## Densities of states near the Fermi level for a set of crystals of space group P-6m2

The densities of states near the Fermi level in the following table were computed in Quantum ESPRESSO with PW91, for 9 crystals of space group P-6m2. I should mention that the geometries were relaxed with PBEsol before these calculations were done. The mean atomic mass in the table is not a result of the calculations. It follows directly from the formula.

| crystal | mean atomic mass (u) | DOS within 0.2 eV of the Fermi level (states/eV per atom) |
|---|---|---|
| Cd3AsP | 88.63 | 0.09 |
| BaSrTi2S6 | 51.30 | 0.22 |
| Hg3AsP | 141.53 | 0.29 |
| Ti2SeS | 51.69 | 0.54 |
| ZrHf9 | 169.76 | 0.74 |
| Cu3AsP | 59.31 | 0.75 |
| Lu2Sc2Si3 | 74.87 | 0.78 |
| ZrW9 | 174.58 | 1.02 |
| ZrV9 | 54.97 | 1.77 |

Knowing the mean atomic mass of one of these crystals doesn't tell you much about its density of states near the Fermi level. The density of states near the Fermi level ranges from 0.09 states/eV per atom for Cd3AsP to 1.77 states/eV per atom for ZrV9. If you separate the 3 crystals that contain zirconium from the others, the mean density of states near the Fermi level comes to 1.18 states/eV per atom for them and 0.45 states/eV per atom for the rest.